Crystals of two elements and their calculated density of states near the Fermi level and Fermi velocity

Below are the density of states near the Fermi level and Fermi velocity of 16 crystals of two elements. All values were calculated at the PBE level with GPAW. The geometries used here come from an earlier relaxation with r2SCAN.

\begin{tabular}{lrr}
\hline
crystal & DOS within 0.2 eV of the Fermi level (states/eV per atom) & mean Fermi velocity (×10⁵ m/s) \\
\hline
CaHg3 (Cu3Au type) & 0.481 & 8.38 \\
AgBi3 (Cmmm) & 0.553 & 7.71 \\
SiSn (NiAs type) & 0.511 & 9.96 \\
InSb (P4/mmm) & 0.543 & 9.50 \\
MgHg3 (Cu3Au type) & 0.349 & 11.51 \\
Ta2Br (C2/m) & 0.773 & 3.70 \\
PbS (P4\_2/mmc) & 0.621 & 3.25 \\
InAs (NiAs type) & 0.395 & 7.73 \\
HfW (P4/mmm) & 1.018 & 4.77 \\
ZrHg3 (Cu3Au type) & 0.871 & 3.75 \\
NbCd (Pmma) & 0.793 & 3.75 \\
CsN2 (I4/mmm) & 0.662 & 3.64 \\
MoN (NiAs type) & 0.485 & 6.71 \\
LaTe (rock salt) & 0.735 & 6.08 \\
In3Ag (Cmmm) & 0.400 & 11.26 \\
SnS (P4\_2/mmc) & 0.527 & 4.64 \\
\hline
\end{tabular}

At the upper end of the density of states near the Fermi level values is HfW with 1.018 states/eV per atom. At the lower end is MgHg3 with 0.349 states/eV per atom. As a rule, though not without exceptions, a higher density of states near the Fermi level goes together with a lower Fermi velocity in this table. One departure from the trend: HfW has a higher density of states near the Fermi level than PbS (1.018 states/eV per atom versus 0.621 states/eV per atom), while its Fermi velocity is higher (4.77 ×10⁵ m/s versus 3.25 ×10⁵ m/s). The 3 crystals that contain indium have a mean density of states near the Fermi level of 0.446 states/eV per atom, against 0.645 states/eV per atom for the others. InAs and In3Ag are practically equal in density of states near the Fermi level (0.395 states/eV per atom, 0.400 states/eV per atom) yet differ clearly in Fermi velocity (7.73 ×10⁵ m/s, 11.26 ×10⁵ m/s).